For 11 crystals of space group Cm, the formation energy, static permittivity, effective electron mass and electronic permittivity were calculated at the PBEsol level in the unnamed plane-wave code. The results are tabulated below.

| crystal | formation energy (eV/atom) | static relative permittivity | electron mass (mₑ) | electronic relative permittivity |
|---|---|---|---|---|
| Y3Al2GaIn2N8 | −0.841 | 47 | 0.49 | 9.00 |
| LuY2ScO6 | −3.515 | 31 | 1.50 | 4.30 |
| Lu3YO6 | −3.557 | 21 | 0.42 | 4.60 |
| ScAl2InO6 | −2.746 | 20 | 0.35 | 4.06 |
| AlGa2BN4 | −0.760 | 16 | 0.30 | 5.50 |
| NbAl2SbO8 | −2.463 | 12 | 0.60 | 3.99 |
| La2SiGeO7 | −2.908 | 12 | 0.53 | 3.52 |
| Al3Ga2InAsP5 | −0.419 | 12 | 0.22 | 9.69 |
| Sc2SiGeO7 | −2.921 | 12 | 2.21 | 3.73 |
| Al3Ga2InP6 | −0.442 | 12 | 0.25 | 9.44 |
| Mg3Be2CdTe6 | −0.547 | 9 | 0.17 | 6.77 |

The largest effective electron mass in the table belonged to Sc2SiGeO7, at 2.21 mₑ, and the smallest to Mg3Be2CdTe6, at 0.17 mₑ. A higher formation energy mostly went together with a smaller effective electron mass.

NbAl2SbO8 and Lu3YO6 went against this trend. NbAl2SbO8 had the higher formation energy of the two (−2.463 eV/atom against −3.557 eV/atom), yet its effective electron mass was larger: 0.60 mₑ against 0.42 mₑ. Comparing Y3Al2GaIn2N8 with ScAl2InO6 gave one more exception. For Y3Al2GaIn2N8, the formation energy was higher (−0.841 eV/atom as opposed to −2.746 eV/atom), whereas the effective electron mass was larger (0.49 mₑ as opposed to 0.35 mₑ).